Point defects in crystals that contain hafnium: distance to the site's neighbours, density of states near the Fermi level and change in volume per atom

We calculate the distance to the site's neighbours, density of states near the Fermi level and change in volume per atom of 10 point defects in crystals that contain hafnium with r2SCAN in VASP 6.6.1, and the following table reports the results.

| crystal | crystal structure | defect | mean distance to neighbours (Å) | DOS within 0.4 eV of the Fermi level (states/eV per atom) | change in volume (%) |
|---|---|---|---|---|---|
| HfB2 | P6/mmm | Ga-doped, cell of 24 atoms | 1.987 | 0.09 | 4.506 |
| HfN | rock salt | 25% Li | 2.220 | 0.11 | -4.634 |
| HfTaC2 | P4/mmm | 25% N | 2.271 | 0.27 | -1.281 |
| Hf2NbVC4 | Pmmm | 12.5% N | 2.278 | 0.29 | -0.479 |
| Hf2Ta2CN3 | P-6m2 | Zr-doped, cell of 32 atoms | 2.294 | 0.30 | 0.279 |
| Hf2InC | P6_3/mmc | 25% Ta | 2.216 | 0.30 | -3.367 |
| Zr5HfN6 | P-6m2 | 16.7% B | 2.336 | 0.34 | 3.416 |
| Hf3W3C5 | Cm | 16.7% Ta | 2.199 | 0.34 | -1.009 |
| Hf5Si3 | P6_3/mcm | 5% Zr | 3.185 | 0.45 | 0.265 |
| Hf4Ni7Ge6 | Im-3m | 14.3% Pd | 2.549 | 0.70 | 2.248 |

For the density of states near the Fermi level, Hf4Ni7Ge6 with 14.3% Pd marks the upper end of the table at 0.70 states/eV per atom, and Ga-doped HfB2 marks the lower end at 0.09 states/eV per atom. As a rule, though not without exception, the crystals with the higher density of states near the Fermi level also show the larger distance to the site's neighbours. Compare Hf3W3C5 with 16.7% Ta with Hf2NbVC4 with 12.5% N. The density of states near the Fermi level of Hf3W3C5 with 16.7% Ta is higher (0.34 states/eV per atom against 0.29 states/eV per atom), while its distance to the site's neighbours is smaller (2.199 Å against 2.278 Å).